The following table gives calculated mean nearest-neighbour distance, electron affinity and surface energy for 6 films that contain sodium. The calculations used r2SCAN+rVV10 and were carried out in the unnamed plane-wave code.

| crystal | crystal structure | film | mean nearest-neighbour distance (Å) | electron affinity (eV) | surface energy (J/m²) |
|---|---|---|---|---|---|
| NaGe2N3(110) | Cmc2_1 | 15.1 Å | 1.90 | 2.24 | 1.418 |
| Na2GaCoO4(010) | C2/m | 4.4 Å | 1.96 | 3.59 | 1.977 |
| NaCoO2(11-20) | R-3m | 7.2 Å | 1.97 | 3.26 | 2.300 |
| NaMgF3(001) | Pnma | 10.7 Å | 2.01 | 1.60 | 0.896 |
| NaBiO3(11-20) | R-3 | 11.2 Å | 2.11 | 5.94 | 1.172 |
| Na3LiAgBr2Cl3(100) | Imm2 | 7.9 Å | 2.62 | 2.90 | 0.423 |

The highest surface energy in the table belongs to NaCoO2(11-20), and the lowest surface energy belongs to Na3LiAgBr2Cl3(100). In most rows, a larger mean nearest-neighbour distance is paired with a lower surface energy. Treat this as a tendency, not a rule. NaCoO2(11-20) and NaGe2N3(110) go against this tendency. The mean nearest-neighbour distance of NaCoO2(11-20) (1.97 Å) is larger than that of NaGe2N3(110) (1.90 Å), yet its surface energy (2.300 J/m²) is higher than the surface energy of NaGe2N3(110) (1.418 J/m²). Splitting the table by whether the crystals contain oxygen gives a mean surface energy of 1.816 J/m² for those 3 crystals and 0.912 J/m² for the rest.